# Calculated minimum direct gaps of crystals that contain oxygen

Using VASP with LAK, we calculated the minimum direct gaps of 8 crystals that contain oxygen. The table summarizes the values. The structures used here come from an earlier relaxation with PBE. No calculation was needed for the mean atomic mass, since it follows from the formula.

| crystal | minimum direct gap (eV) | mean atomic mass (u) |
|---|---|---|
| MgZn2O3 (P3m1) | 1.812 | 33.8 |
| SrLu2SnO6 (R32) | 1.938 | 65.2 |
| KScTaBiO6 (P4mm) | 2.453 | 57.0 |
| MgTiO3 (I4/mcm) | 2.862 | 24.0 |
| Zr2HfSiO8 (Cmmm) | 3.098 | 43.1 |
| LaYAl2O6 (P4/mmm) | 4.185 | 37.8 |
| AlGa3O6 (R3) | 4.192 | 33.2 |
| ZrHf3O8 (Amm2) | 5.126 | 62.9 |

The minimum direct gap does not follow the mean atomic mass in any clear way across this set.